**Density and volume per atom of crystals that contain selenium**

We take 18 crystals that contain selenium and compare their density and volume per atom, calculated with rev-vdW-DF2 using VASP. The formula alone gives the mean atomic mass. It does not depend on the calculations.

| crystal | mean atomic mass (u) | density (g/cm³) | volume per atom (Å³) |
|---|---|---|---|
| CuSe2O5 (C2/c) | 37.69 | 4.5 | 13.814 |
| BeSe (zinc blende) | 43.99 | 4.2 | 17.217 |
| BeSe (NiAs type) | 43.99 | 4.9 | 14.827 |
| Ti2Sn2SeS7 (P3m1) | 53.05 | 4.1 | 21.421 |
| Ge2SeS (Cc) | 64.07 | 4.8 | 22.362 |
| FeSe (NiAs type) | 67.41 | 7.3 | 15.318 |
| TiSn2Se4S2 (P-3m1) | 73.92 | 5.1 | 23.905 |
| NbW3SeS7 (P3m1) | 78.98 | 7.1 | 18.579 |
| Nb3WTeSe4S3 (Cm) | 83.52 | 6.5 | 21.377 |
| Mo3SnSe8 (P-6m2) | 86.53 | 6.6 | 21.670 |
| V4Te6SeS (P3m1) | 90.03 | 6.4 | 23.542 |
| NbMoTe2Se2 (P-6m2) | 100.33 | 7.1 | 23.346 |
| Zr4Te6SeS (Pm) | 103.46 | 6.1 | 28.059 |
| Ta2NbReSe8 (P3m1) | 106.07 | 8.1 | 21.620 |
| GeSnBi2Se5 (R3m) | 111.57 | 6.7 | 27.843 |
| SnPbSe2 (P4mm) | 120.96 | 7.2 | 27.970 |
| InBi3Se6 (R-3m) | 121.56 | 7.2 | 28.143 |
| ZrPt2Te3Se3 (Cm) | 122.34 | 8.2 | 24.915 |

Looking at volume per atom, the range runs from 13.814 Å³ for CuSe2O5 up to 28.143 Å³ for InBi3Se6. Crystals with a larger volume per atom tend to have a higher mean atomic mass as well, though not in every case.

Compare TiSn2Se4S2 and Ta2NbReSe8. The volume per atom of TiSn2Se4S2 is larger (23.905 Å³ against 21.620 Å³), but its mean atomic mass is lower (73.92 u against 106.07 u). Same volume per atom roughly, 21.421 Å³ for Ti2Sn2SeS7 and 21.620 Å³ for Ta2NbReSe8, but a clear gap in mean atomic mass, 53.05 u against 106.07 u.